## A comparison of work function and surface energy across films with (001) faces

This table summarises the work function and surface energy of 14 films with (001) faces. The values are not measured but were calculated with PBEsol in VASP.

| crystal | crystal structure | film | work function (eV) | surface energy (J/m²) |
|---|---|---|---|---|
| TiTa2N3(001) | I4/mmm | 19.5 Å | 3.03 | 1.235 |
| NiH(001) | rock salt | 9.3 Å | 4.97 | 1.560 |
| Ta2NbC3(001) | I4/mmm | 20.0 Å | 3.85 | 1.633 |
| IrS2(001) | Pa-3 | 5.7 Å | 5.05 | 0.880 |
| TiSi2(001) | Cmcm | 8.9 Å | 4.54 | 1.848 |
| CuSe2(001) | Pa-3 | 12.1 Å | 5.01 | 0.265 |
| FeB(001) | Pnma | 7.9 Å | 4.85 | 3.345 |
| PtIrSi2(001) | P2_1/m | 18.1 Å | 4.79 | 2.160 |
| EuTe(001) | rock salt | 9.6 Å | 3.04 | 0.419 |
| FeCoP(001) | Pnma | 6.5 Å | 4.61 | 2.412 |
| ZrC(001) | rock salt | 18.7 Å | 4.13 | 1.794 |
| Hf2Ti3N5(001) | Immm | 15.3 Å | 3.62 | 3.158 |
| NiSi(001) | P2_13 | 8.9 Å | 4.78 | 1.094 |
| La(001) | fcc | 20.4 Å | 2.90 | 0.840 |

No clear relation between the work function and the surface energy is evident in this table. For NiH(001) and CuSe2(001) the work function is practically the same (4.97 eV and 5.01 eV), whereas the surface energy is not (1.560 J/m² and 0.265 J/m²).